## Maximum gap near the Fermi level and substitution energy for a set of point defects in crystals that contain aluminium

The calculations used PBE in Quantum ESPRESSO and cover 16 point defects in crystals that contain aluminium. For each, the table gives the maximum gap near the Fermi level and substitution energy.

```
crystal     crystal structure                      defect  max. gap near the Fermi level (eV)  substitution energy (eV)
Al3GaIn2N6               P3m1  Ge-doped, cell of 36 atoms                                0.38                      3.27
Al3Sb2As                 P3m1  Sn-doped, cell of 24 atoms                                0.42                      1.14
YAl2N3                  P-3m1  Zr-doped, cell of 24 atoms                                0.51                     -1.20
InAlN2                     Cm   C-doped, cell of 32 atoms                                0.62                      3.41
Al3InN4                 Pm-3m  Pb-doped, cell of 32 atoms                                0.67                      4.32
AlAs              zinc blende   C-doped, cell of 32 atoms                                1.29                      2.05
MgAlGaO4                 Imma  Sb-doped, cell of 28 atoms                                1.31                      7.14
Al4AsP3                   R3m  Ga-doped, cell of 32 atoms                                1.38                      0.44
Al3BiO6                    R3  Sn-doped, cell of 40 atoms                                1.45                      0.08
AlInP2                  P-4m2  Mg-doped, cell of 32 atoms                                1.51                      0.92
YAl3N4                   P3m1   C-doped, cell of 32 atoms                                1.51                      4.21
Al2CdTe4                  I-4  Li-doped, cell of 35 atoms                                1.76                      0.01
AlGa2InO6                  R3  Si-doped, cell of 40 atoms                                2.26                     -0.69
Al2Ga3N5                I-4m2  Si-doped, cell of 50 atoms                                2.42                      0.05
Al2GaN3                  P3m1   B-doped, cell of 48 atoms                                2.96                      0.33
Mg2Al3GaO8               C2/m  In-doped, cell of 28 atoms                                2.99                      5.87
```

The maximum gap near the Fermi level is largest for In-doped Mg2Al3GaO8 and smallest for Ge-doped Al3GaIn2N6. For these crystals, knowing the substitution energy says little about the maximum gap near the Fermi level. Separating the 6 crystals that contain gallium from the rest gives mean maximum gap near the Fermi level values of 2.05 eV and 1.11 eV, respectively.

The defects considered are neutral. Defect energies are given for atoms exchanged with the pure elements.